# Crystals of space group Pmma: formation energy, volume per atom and density

The table lists the formation energy, volume per atom and density of 10 crystals of space group Pmma, calculated with LDA in Quantum ESPRESSO 7.5. The mean atomic mass is obtained from the formula alone and is not an outcome of the calculations. A calculated result does not establish that a crystal can be made, and some of the crystals considered here exist only on paper.

```
crystal,mean atomic mass (u),formation energy (eV/atom),volume per atom (Å³),density (g/cm³)
ZrHfNb2W2,137,-0.046,18.24,12.488
SiSn,73,0.145,26.00,4.688
HfTaSi4,79,-0.495,14.97,8.721
HfTa3Si4,104,-0.349,15.43,11.215
HfTi3Si4,54,-0.594,14.43,6.249
ZrTaNb2W2,138,0.018,17.80,12.839
MgCd,68,-0.143,19.57,5.801
TiTaSi4,57,-0.514,14.00,6.744
ZrHfTa2W2,167,-0.073,18.28,15.127
ZrTiPb2,138,-0.109,21.35,10.760
```

In most of the table, where the volume per atom is larger, the formation energy is higher as well. The tendency does not hold for MgCd and ZrTaNb2W2. The volume per atom of MgCd, 19.57 Å³, is larger than that of ZrTaNb2W2, 17.80 Å³, but its formation energy, -0.143 eV/atom, is lower than the 0.018 eV/atom of ZrTaNb2W2. No crystal in the table exceeds the formation energy of SiSn, which is 0.145 eV/atom, and none falls below that of HfTi3Si4, which is -0.594 eV/atom. The mean formation energy is -0.361 eV/atom for the 5 crystals that contain silicon and -0.071 eV/atom for all others.